For 10 films with (001) faces, the density of states near the Fermi level and work function given here were calculated with WC, using GPAW. Before these calculations, the structures were relaxed with PBE.

```
crystal       crystal structure                     film  DOS within 0.2 eV of the Fermi level (states/eV per atom)  work function (eV)
NiCu3Ag(001)                  –  11 Å, Ag at the surface                                                       0.49               4.301
Ga4Ni3(001)                C2/m                    9.3 Å                                                       0.54               4.459
FeNiCu3(001)                  –  11 Å, Fe at the surface                                                       0.73               4.092
CaAg(001)                  Cmcm                    9.4 Å                                                       0.58               3.167
TaC(001)              rock salt                    6.7 Å                                                       0.33               3.612
TiAl4(001)                 Immm                    7.0 Å                                                       1.02               4.600
YSb(001)              rock salt                   18.6 Å                                                       0.12               4.226
Mo(001)                     bcc                    9.5 Å                                                       1.00               3.913
Fe3Co2(001)                   –   7 Å, Co at the surface                                                       1.03               3.445
Mn2Fe3(001)                   –   7 Å, Mn at the surface                                                       1.01               3.893
```

The work function ranges from 3.167 eV for CaAg(001) to 4.600 eV for TiAl4(001). The density of states near the Fermi level does not follow the work function in any clear way here. Among the 3 crystals that contain nickel, the work function averages 4.284 eV, while the others average 3.837 eV.